## Crystals of three elements: calculated minimum optical phonon frequency, Young's modulus and Debye temperature

The following table gives the minimum optical phonon frequency, Young's modulus and Debye temperature of 20 crystals of three elements, as calculated with PET-OMat-S in UPET.

| crystal | structure | min. optical phonon at Γ (cm⁻¹) | Young's modulus (GPa) | elastic Debye temperature (K) |
|---|---|---|---|---|
| HfNbN2 | P-6 | 135.8 | 364 | 540.8 |
| Si6PbC7 | I-4m2 | 88.1 | 355 | 817.6 |
| TaVN | P4/nmm | 92.0 | 337 | 490.5 |
| HfWSi | Ima2 | 87.2 | 217 | 328.9 |
| Co2NiPd | P4/mmm | 118.0 | 213 | 421.7 |
| HfSiGe | F222 | 103.2 | 206 | 390.2 |
| FeCoPd2 | P4/mmm | 117.3 | 199 | 386.8 |
| Fe5SnB2 | I4/mcm | 88.7 | 191 | 459.5 |
| Ta2NbP3 | P-3m1 | 56.2 | 191 | 366.6 |
| CoSiGe | half-Heusler | 231.2 | 144 | 404.6 |
| AlCu2Mo3 | P4/mmm | 82.6 | 127 | 320.7 |
| NbAl2Ni | I-4m2 | 140.4 | 124 | 385.5 |
| ThV2H2 | P6/mmm | 170.9 | 124 | 334.4 |
| GaAlP2 | P-4m2 | 121.5 | 120 | 470.0 |
| In2Ni3Sn2 | C2/m | 82.0 | 105 | 276.1 |
| CuPd2Sb | P3m1 | 65.8 | 64 | 202.3 |
| SrLiAs | P-6m2 | 83.5 | 60 | 288.0 |
| Ni2AsI | P-6m2 | 56.6 | 48 | 196.0 |
| TlBiTe2 | R-3m | 34.4 | 35 | 134.7 |
| CaGa2Te4 | Cccm | 26.6 | 33 | 165.8 |

Crystals with a higher Debye temperature generally also had a higher minimum optical phonon frequency. This did not hold for Si6PbC7 and ThV2H2. The Debye temperature of Si6PbC7, 817.6 K, exceeded that of ThV2H2, 334.4 K, but the minimum optical phonon frequency of Si6PbC7 was lower, at 88.1 cm⁻¹ against 170.9 cm⁻¹. The minimum optical phonon frequency ranged from 26.6 cm⁻¹ for CaGa2Te4 to 231.2 cm⁻¹ for CoSiGe.